The table below lists the surface energy, density of states near the Fermi level and work function of 7 films that contain carbon. All values were calculated with PBEsol in GPAW.

\begin{tabular}{lrrrrr}
\hline
crystal & crystal structure & film & surface energy (J/m²) & DOS within 0.2 eV of the Fermi level (states/eV per atom) & work function (eV) \\
\hline
TiNbC2(10-10) & R-3m & 5.4 Å & 4.0 & 0.63 & 4.05 \\
WMoC2(11-20) & P-6m2 & 4.3 Å & 4.0 & 0.70 & 4.47 \\
Zr3Hf3SiC2N3(010) & Cm & 10.0 Å & 3.3 & 0.37 & 3.02 \\
TaC(11-20) & WC type & 10.6 Å & 2.9 & 0.61 & 4.12 \\
Sc3RuC4(100) & Immm & 8.2 Å & 2.3 & 0.59 & 3.62 \\
Zr2SiC(010) & Pmc2\_1 & 10.1 Å & 2.2 & 0.47 & 3.92 \\
HfC(001) & rock salt & 20.7 Å & 2.0 & 0.12 & 4.15 \\
\hline
\end{tabular}

Crystals with a higher density of states near the Fermi level generally also had a higher surface energy. A comparison of Sc3RuC4(100) and Zr3Hf3SiC2N3(010) gave a contrary result: Sc3RuC4(100) had a higher density of states near the Fermi level (0.59 states/eV per atom, against 0.37 states/eV per atom for Zr3Hf3SiC2N3(010)), but its surface energy was lower (2.3 J/m², against 3.3 J/m²).